## Computed transverse speed of sound, Poisson's ratio and Young's modulus across crystals that contain sulfur

This table summarizes transverse speed of sound, Poisson's ratio and Young's modulus of 9 crystals that contain sulfur, as computed at the PET-OMat-S level with UPET.

| crystal | structure | transverse speed of sound (km/s) | Poisson's ratio | Young's modulus (GPa) |
|---|---|---|---|---|
| Pb2Se3S | R-3m | 1.39 | 0.2880 | 32.4 |
| MnCdS2 | C2/m | 2.01 | 0.3739 | 55.5 |
| Pb6Te2SeS3 | P2/m | 1.74 | 0.2842 | 59.7 |
| Pb6SeS5 | C2/m | 1.85 | 0.2787 | 64.7 |
| CdSn3S4 | Pm-3m | 2.29 | 0.2977 | 70.0 |
| MoSnS4 | Cmmm | 2.59 | 0.3290 | 77.6 |
| NaSmS2 | P4/mmm | 2.80 | 0.2657 | 84.8 |
| CoHS2 | Cmcm | 3.08 | 0.3371 | 93.2 |
| Al2GaInS6 | R3 | 3.11 | 0.3108 | 95.6 |

With 3.11 km/s, the transverse speed of sound of Al2GaInS6 is the highest in the set. At the other end, Pb2Se3S has 1.39 km/s. In general, Young's modulus and transverse speed of sound rise together in this set. This does not hold for Pb6Te2SeS3 and MnCdS2: Pb6Te2SeS3 has the higher Young's modulus (59.7 GPa against 55.5 GPa), but its transverse speed of sound is lower (1.74 km/s against 2.01 km/s). Crystals that contain lead (3 in total) have a mean transverse speed of sound of 1.66 km/s, against 2.65 km/s for the others.